**Minimum direct gaps for a set of crystals that contain tin**

Calculated with r2SCAN in GPAW, the minimum direct gaps of 12 crystals that contain tin are summarized in the following table. The crystal structures used here had previously been relaxed with PBE. The mean atomic mass is not a calculated quantity but follows directly from the chemical formula.

```
crystal                    mean atomic mass (u)  minimum direct gap (eV)
Rb4SnO4 (P-1)                              58.3                     2.73
SnPbO3 (cubic perovskite)                  74.8                     2.85
GeSn2Te3 (P-3m1)                          115.5                     0.24
SnC (P6_3mc)                               65.4                     0.96
ZrSnPb2O6 (P4/mmm)                         72.0                     2.83
SrSnO3 (cubic perovskite)                  50.9                     2.55
TiGe2SnO6 (P4/mmm)                         40.8                     2.20
Sr2TiSnO6 (Fm-3m)                          43.8                     3.50
Ag2SnAs2S6 (P-3)                           61.5                     0.69
SnO2 (P3_221)                              50.2                     2.41
Sr2SnPbO6 (C2/m)                           59.7                     1.24
WSnO5 (I4mm)                               54.6                     2.60
```

At 3.50 eV, the minimum direct gap of Sr2TiSnO6 is the largest in the table. That of GeSn2Te3, 0.24 eV, is the smallest. For these crystals, knowing the minimum direct gap gives little indication of the mean atomic mass.